Computed band gaps in crystals of space group P1

Below are 12 crystals of space group P1. Their band gaps come from LDA calculations run in SIESTA 5.4.2. These values rest on structures relaxed earlier with PBEsol. Mean atomic masses are given for comparison. They follow from the formula and are not an output of the calculations.

```
crystal,mean atomic mass (u),band gap (eV)
ScAl4GaIn2O12,32.21,3.047
Si3GeN4O2,24.49,4.275
Pd4TeSe3S4,76.54,0.000
GeSeS,61.22,1.689
Y2TaNbO8,48.30,2.634
Mg4Si2GeSnO12,26.84,2.781
Ge2BiSbTe5,123.78,0.000
SiGe3N4O2,33.40,3.284
ZrHfV2S8,52.34,0.000
AlBSbAs,58.62,0.173
Pd4Te3SeS4,84.64,0.291
TiSi2GeN4O2,26.47,2.486
```

The mean band gap is 3.085 eV for the 6 crystals that contain oxygen and 0.359 eV for those that do not. Sorting by mean atomic mass roughly sorts by band gap as well, but in the opposite direction. One case against the tendency: SiGe3N4O2 has a mean atomic mass of 33.40 u and TiSi2GeN4O2 one of 26.47 u, but the band gap of SiGe3N4O2 (3.284 eV) is larger than that of TiSi2GeN4O2 (2.486 eV). LDA usually gives band gaps that are smaller than those measured. Calculations of this kind do not show whether all of these crystals can be made. Some of them exist only on paper.